**Calculated values: lattice parameter a, band gap and density of crystals of space group Amm2 that contain fluorine**

The following 6 crystals of space group Amm2 that contain fluorine are shown with lattice parameter a, band gap and density. The calculations used r2SCAN and were run in VASP 6.6.1. The mean atomic mass is fixed by the formula. It is not an output of the calculations.

| crystal | a (Å) | band gap (eV) | mean atomic mass (u) | density (g/cm³) |
|---|---|---|---|---|
| NaLiMg2F6 | 7.2521 | 8.182 | 19.25 | 3.1 |
| TlSbF8 | 7.1983 | 1.864 | 47.81 | 5.8 |
| NbTlF8 | 7.0956 | 2.237 | 44.93 | 5.5 |
| TaTlF8 | 7.0863 | 2.155 | 53.73 | 6.6 |
| VTlF8 | 6.9367 | 2.052 | 40.73 | 5.1 |
| Na2AlGaF8 | 5.3048 | 6.681 | 24.56 | 3.3 |

Knowing the band gap of a crystal here says little about its lattice parameter a.